## Results for crystals of space group Pm: band gaps

The following 10 crystals of space group Pm were calculated with vdW-DF-C09 in SIESTA, and the table gives their band gaps. Structures were taken from a prior relaxation with PBE. Mean atomic masses follow from the formula of each crystal and are not results of the calculations.

```
crystal	mean atomic mass (u)	band gap (eV)
Si2GeN4	26.4	3.460
ZrSi4GeN8	27.7	2.575
ZrSi2N4	29.1	2.044
Y3Sc4InN8	42.1	0.433
CoNi6PtSi4	59.9	0.000
Al5GaSb3As2P	62.6	0.528
Al5GaSb4AsP	66.5	0.467
Al5GaSb5P	70.4	0.451
Ni2PdPtGe4	88.7	0.000
NiPt3Si4	94.5	0.000
```

Crystals with a higher mean atomic mass tend to have a smaller band gap, though not in every case. A counterexample is Al5GaSb5P against CoNi6PtSi4: its mean atomic mass is higher (70.4 u against 59.9 u), but its band gap of 0.451 eV is larger than the 0.000 eV of CoNi6PtSi4. For the 4 crystals in the table that contain nitrogen, the band gap averages 2.128 eV. The remaining crystals average 0.241 eV.